**The minimum direct gap and electron affinity of selected films with (100) faces, as calculated**

Each row of the table corresponds to one of 9 films with (100) faces and gives its minimum direct gap and electron affinity. The values were calculated with HSE06@PBE using GPAW. Structural relaxation was done in a separate, earlier step with PBEsol, and the values here were computed on the resulting structures.

```
crystal           crystal structure                     film  minimum direct gap (eV)  electron affinity (eV)
Ga2InN3(100)                 Cmc2_1                    5.0 Å                    2.237                    4.52
Hf2SeO3(100)                      –  10 Å, Se at the surface                    1.734                    4.40
Hf3Se2O4(100)                     –   8 Å, Se at the surface                    1.750                    4.39
Al2Ga2P3Cl3(100)                  –   10 Å, P at the surface                    2.298                    3.89
Te8Se(100)                       C2                    3.7 Å                    1.824                    3.71
Zn2HgTe2Se(100)                Imm2                    4.3 Å                    2.388                    3.44
TaAlO4(100)                    C2/m                   11.6 Å                    5.934                    3.01
Al3GaO6(100)                      –  12 Å, Ga at the surface                    5.608                    2.97
CsSrBr3(100)                   Pnma                   12.6 Å                    5.307                    2.19
```

Of all entries, Ga2InN3(100) has the largest electron affinity, at 4.52 eV, while CsSrBr3(100) has the smallest electron affinity, at 2.19 eV. Looking at the minimum direct gap and the electron affinity side by side, one tends to fall as the other rises: a larger minimum direct gap mostly comes with a smaller electron affinity. One departure from this trend is Ga2InN3(100): its minimum direct gap of 2.237 eV is larger than that of Hf3Se2O4(100) (1.750 eV), yet its electron affinity, 4.52 eV, is larger than the 4.39 eV of Hf3Se2O4(100). Splitting the table into the 4 crystals that contain selenium and all others gives mean electron affinities of 3.98 eV and 3.32 eV, respectively.